The table below lists the longitudinal speed of sound, Young's modulus, mean nearest-neighbour distance and transverse speed of sound of 9 crystals that contain tin, all calculated with PET-MAD-S 1.6+D3(BJ) in UPET.

| crystal | structure | longitudinal speed of sound (km/s) | Young's modulus (GPa) | mean nearest-neighbour distance (Å) | transverse speed of sound (km/s) |
|---|---|---|---|---|---|
| Zr3HfSn4S16 | P2/m | 4.35 | 68.06 | 2.558 | 2.5 |
| SnC | zinc blende | 6.08 | 212.65 | 2.180 | 3.5 |
| GeSnO4 | P-42_1m | 7.49 | 294.45 | 1.915 | 4.2 |
| HfSnS4 | Imma | 4.05 | 71.47 | 2.551 | 2.4 |
| Zn4Ge2SnPbAs8 | C2 | 4.34 | 88.06 | 2.460 | 2.4 |
| ZrZn4SiGeSnN8 | P1 | 6.80 | 205.32 | 1.885 | 3.7 |
| GeSnTe4 | I-4 | 2.51 | 29.34 | 2.625 | 1.5 |
| CsSnI3 | cubic perovskite | 2.49 | 21.85 | 3.341 | 1.4 |
| Ti2SnPbO6 | I4mm | 4.30 | 102.82 | 1.963 | 2.5 |

The mean nearest-neighbour distance and the Young's modulus tend to move in opposite directions: crystals with a larger mean nearest-neighbour distance usually have a lower Young's modulus. SnC and ZrZn4SiGeSnN8 go against the tendency. Although the mean nearest-neighbour distance of SnC is larger (2.180 Å versus 1.885 Å), its Young's modulus is higher than that of ZrZn4SiGeSnN8 (212.65 GPa versus 205.32 GPa). The mean nearest-neighbour distance ranges from 1.885 Å for ZrZn4SiGeSnN8 up to 3.341 Å for CsSnI3.